### Elastic constant C33 and shear modulus across crystals of space group I4mm

The table below lists the elastic constant C33 and shear modulus of 18 crystals of space group I4mm, calculated with PET-OMAD-S in UPET 0.3.1.

| crystal | C33 (GPa) | shear modulus (GPa) |
|---|---|---|
| Nb2VCN2 | 580.65 | 152.22 |
| TiTaNbC3 | 575.07 | 161.96 |
| Hf2NbCN2 | 549.82 | 157.48 |
| Zr3Hf3RuN7 | 520.89 | 142.17 |
| Ti2NbCN2 | 516.65 | 164.56 |
| Zr2NbCN2 | 515.13 | 145.94 |
| ZrTiMoN3 | 483.51 | 90.83 |
| TaW4Si9Ge | 464.97 | 154.75 |
| NbW3Si7Ge | 458.11 | 152.56 |
| ScAlGaN3 | 365.09 | 149.01 |
| PdPt3SiGe3 | 321.65 | 46.91 |
| Ti3TaGe2 | 275.04 | 54.85 |
| HfTi3Ge2 | 258.88 | 56.69 |
| GaCuRu | 231.62 | 46.50 |
| Pt6GeSb | 216.52 | 34.92 |
| La2Sc2SiSn | 122.79 | 24.59 |
| BaGa3Pt | 113.88 | 26.57 |
| SrAuGe3 | 97.76 | 23.39 |

In this set, a higher shear modulus generally comes with a higher elastic constant C33, although the relation is not strict. Compare Ti2NbCN2 and Nb2VCN2. The shear modulus of Ti2NbCN2 (164.56 GPa) is higher than that of Nb2VCN2 (152.22 GPa), but the elastic constant C33 of Ti2NbCN2 (516.65 GPa) is lower than that of Nb2VCN2 (580.65 GPa).

TaW4Si9Ge and Zr3Hf3RuN7 also go against the tendency: TaW4Si9Ge has the higher shear modulus (154.75 GPa against 142.17 GPa), yet its elastic constant C33 is lower than that of Zr3Hf3RuN7 (464.97 GPa against 520.89 GPa). The series Ti2NbCN2 164.56 GPa, Zr2NbCN2 145.94 GPa, Hf2NbCN2 157.48 GPa shows no steady trend in shear modulus down the group.